**Calculated minimum optical phonon frequency, maximum zone-centre phonon frequency without LO shift and band gap for crystals of four elements**

We ran PBE calculations in VASP 6.6.1 for 6 crystals of four elements. The table gives the resulting minimum optical phonon frequency, maximum zone-centre phonon frequency without LO shift and band gap for each of them.

```json
[
  {"crystal": "TiTaCuRu (P4mm)", "min. optical phonon at Γ (cm⁻¹)": 108.3, "max. phonon at Γ, no LO shift (cm⁻¹)": 263.66, "band gap (eV)": 0.00},
  {"crystal": "NiPtSiGe (P4mm)", "min. optical phonon at Γ (cm⁻¹)": 79.0, "max. phonon at Γ, no LO shift (cm⁻¹)": 288.16, "band gap (eV)": 0.00},
  {"crystal": "NaBiTeSe (R3m)", "min. optical phonon at Γ (cm⁻¹)": 68.2, "max. phonon at Γ, no LO shift (cm⁻¹)": 146.58, "band gap (eV)": 1.14},
  {"crystal": "Al2In3As4P (R3m)", "min. optical phonon at Γ (cm⁻¹)": 33.5, "max. phonon at Γ, no LO shift (cm⁻¹)": 360.93, "band gap (eV)": 0.24},
  {"crystal": "CsTlBrCl (P4mm)", "min. optical phonon at Γ (cm⁻¹)": 24.8, "max. phonon at Γ, no LO shift (cm⁻¹)": 109.70, "band gap (eV)": 2.99},
  {"crystal": "BaMoGeO6 (P312)", "min. optical phonon at Γ (cm⁻¹)": -55.5, "max. phonon at Γ, no LO shift (cm⁻¹)": 735.42, "band gap (eV)": 1.66}
]
```

Crystals with a larger band gap mostly have a lower minimum optical phonon frequency. An exception: NaBiTeSe has a band gap of 1.14 eV and Al2In3As4P one of 0.24 eV, so the band gap of NaBiTeSe is larger. Even so, the minimum optical phonon frequency of NaBiTeSe (68.2 cm⁻¹) is higher than that of Al2In3As4P (33.5 cm⁻¹).

Measured band gaps are usually larger than those calculated with PBE. Look for negative entries among the phonon frequencies. Each one marks an imaginary frequency, which means the structure would not stay in this form. Whether all of these crystals can be made is not something these calculations answer. A few of them are known only on paper.